## Minimum optical phonon frequency, maximum zone-centre phonon frequency without LO shift, formation energy and isotopically pure lattice thermal conductivity at 300 K for a set of crystals that contain gallium

Here are 6 crystals that contain gallium with their minimum optical phonon frequency, maximum zone-centre phonon frequency without LO shift, formation energy and isotopically pure lattice thermal conductivity at 300 K. None of these numbers were measured. They come from r2SCAN calculations run in the unnamed plane-wave code.

| crystal | structure | min. optical phonon at Γ (cm⁻¹) | max. phonon at Γ, no LO shift (cm⁻¹) | formation energy (eV/atom) | lattice thermal conductivity at 300 K, single isotopes (W/(m K)) |
|---|---|---|---|---|---|
| GaIn6As7 | R3m | 26.2 | 252.7 | -0.387 | 16.8 |
| Ga7Sb2As4P | R3m | 32.1 | 354.1 | -0.359 | 21.4 |
| Ga5SbAs3P | R3m | 41.0 | 355.7 | -0.388 | 23.4 |
| GaIn2Sb3 | I-4m2 | 41.1 | 204.3 | -0.225 | 11.9 |
| Al2GaInSb4 | P-4m2 | 44.6 | 328.3 | -0.245 | 20.0 |
| Mg2GaIn3O8 | R-3m | 88.7 | 626.6 | -2.167 | 17.0 |

- Crystals with a higher maximum zone-centre phonon frequency without LO shift mostly have a lower formation energy. The rule is not strict, though.
- The tendency does not hold for Ga7Sb2As4P and GaIn6As7. With 354.1 cm⁻¹ against 252.7 cm⁻¹, Ga7Sb2As4P has the higher maximum zone-centre phonon frequency without LO shift, but with -0.359 eV/atom against -0.387 eV/atom, its formation energy is higher.
- At the top for formation energy stands GaIn2Sb3, with -0.225 eV/atom. At the bottom stands Mg2GaIn3O8, with -2.167 eV/atom.